## Crystals of space group P3m1 that contain oxygen: density and mean nearest-neighbour distance

Below are density and mean nearest-neighbour distance of 10 crystals of space group P3m1 that contain oxygen. None of the values is measured. They were computed in UPET with PET-OMat-S.

```
crystal	density (g/cm³)	mean nearest-neighbour distance (Å)
Si2SnCO8	2.5	1.54
Mg3Zn5O8	4.4	2.00
Zn5CdO6	5.7	2.01
Zn2CdO3	5.8	2.02
CaZn2O3	4.3	2.03
MgCd3O4	5.6	2.14
ZnCd2SnO4	5.9	2.16
YScO3	4.8	2.17
La3LuO6	7.3	2.35
La5ScO9	6.2	2.36
```

The density spans from 2.5 g/cm³ for Si2SnCO8 to 7.3 g/cm³ for La3LuO6. The mean nearest-neighbour distance and the density tend to rise together. Crystals with a larger mean nearest-neighbour distance mostly have a higher density. The trend fails for YScO3 and Zn2CdO3. By mean nearest-neighbour distance, YScO3 is ahead: 2.17 Å against 2.02 Å. By density, the result is lower for YScO3: 4.8 g/cm³ against 5.8 g/cm³.